Using SevenNet at the SevenNet-l3i5 level, we calculated the volume per atom and density of 6 crystals of space group P-4. The values are listed below. No calculation was needed for the mean atomic mass, which is obtained from the formula.

| crystal | volume per atom (Å³) | mean atomic mass (u) | density (g/cm³) |
|---|---|---|---|
| ScGaP2O8 | 18.0 | 25.4 | 2.3 |
| Sr4MgCdSi4O14 | 14.8 | 34.3 | 3.8 |
| ZnGeAsP | 21.9 | 61.0 | 4.6 |
| Sc3In5N8 | 15.5 | 51.3 | 5.5 |
| MgZn8SnO10 | 13.0 | 41.3 | 5.3 |
| HfSi2SnO8 | 20.5 | 40.1 | 3.2 |

If the crystals are compared in pairs, the one with the higher mean atomic mass usually also has the higher density. Compare ZnGeAsP with Sc3In5N8: ZnGeAsP has the higher mean atomic mass (61.0 u against 51.3 u) but the lower density (4.6 g/cm³ against 5.5 g/cm³). The volume per atom of ZnGeAsP is 21.9 Å³, compared with 15.5 Å³ for Sc3In5N8. Density is the mean atomic mass over the volume per atom, so the extra room taken by the atoms of ZnGeAsP outweighs their greater mass and makes it the less dense crystal. The density ranges from 2.3 g/cm³ for ScGaP2O8 to 5.5 g/cm³ for Sc3In5N8.